**Young's modulus, formation energy and Grüneisen parameter across crystals that contain phosphorus**

For 7 crystals that contain phosphorus I calculated the Young's modulus, formation energy and Grüneisen parameter with r2SCAN, using VASP, and collected the results in the table below.

| crystal | Young's modulus (GPa) | formation energy (eV/atom) | Grüneisen parameter at 300 K |
|---|---|---|---|
| In4SbAs2P (P-42m) | 69.3 | -0.3190 | 0.627 |
| Ga4SbAs2P (P-42m) | 112.5 | -0.3734 | 0.776 |
| MoP (Pnma) | 300.6 | -0.6024 | 1.700 |
| In3SbAsP (Cm) | 72.0 | -0.3121 | 0.628 |
| Ga3SbAsP (Cm) | 111.7 | -0.3679 | 0.762 |
| MoP (NiAs type) | 384.3 | -0.6384 | 1.920 |
| MgSiAsP (I2_12_12_1) | 91.3 | -0.4704 | 0.506 |

Of all the entries, MgSiAsP has the smallest Grüneisen parameter (0.506), while MoP (NiAs type) has the largest (1.920). Looking down the columns, crystals with a larger Grüneisen parameter usually also show a higher Young's modulus. In4SbAs2P and MgSiAsP go against the trend. The Grüneisen parameter is larger for In4SbAs2P (0.627 versus 0.506), but the Young's modulus of In4SbAs2P (69.3 GPa) is lower than that of MgSiAsP (91.3 GPa).